### Grüneisen parameter, lattice parameter a and bulk modulus of crystals of space group Pm-3m that contain nitrogen

The table lists Grüneisen parameter, lattice parameter a and bulk modulus for 11 crystals of space group Pm-3m that contain nitrogen. All values are calculated with PET-OMAD-S in UPET.

| crystal | Grüneisen parameter at 300 K | a (Å) | bulk modulus (GPa) |
|---|---|---|---|
| Ca3SbN | 1.3 | 4.80 | 60 |
| Ca3BiN | 1.6 | 4.84 | 59 |
| Sc3HfN4 | 1.7 | 4.46 | 206 |
| Zr3InN4 | 1.7 | 4.59 | 220 |
| Ti3InN4 | 1.2 | 4.34 | 250 |
| TiGa3N4 | 2.7 | 4.24 | 243 |
| Sc3TiN4 | 1.8 | 4.39 | 234 |
| HfTi3N4 | 2.0 | 4.29 | 247 |
| TiAl3N4 | 2.6 | 4.10 | 258 |
| Hf4CN3 | 1.7 | 4.52 | 260 |
| Sc3ZrN4 | 1.4 | 4.48 | 207 |

Hf4CN3 tops the table in bulk modulus with 260 GPa, and Ca3BiN comes last with 59 GPa. Where lattice parameter a is larger, bulk modulus is mostly lower. An exception is Hf4CN3: its lattice parameter a is larger than that of TiGa3N4 (4.52 Å against 4.24 Å), yet its bulk modulus is higher (260 GPa against 243 GPa). Sc3TiN4 234 GPa, Sc3ZrN4 207 GPa, Sc3HfN4 206 GPa: only one element changes, down a group, and bulk modulus decreases each time. Crystals that contain titanium (5 of them) average 246 GPa in bulk modulus, against 169 GPa for the others.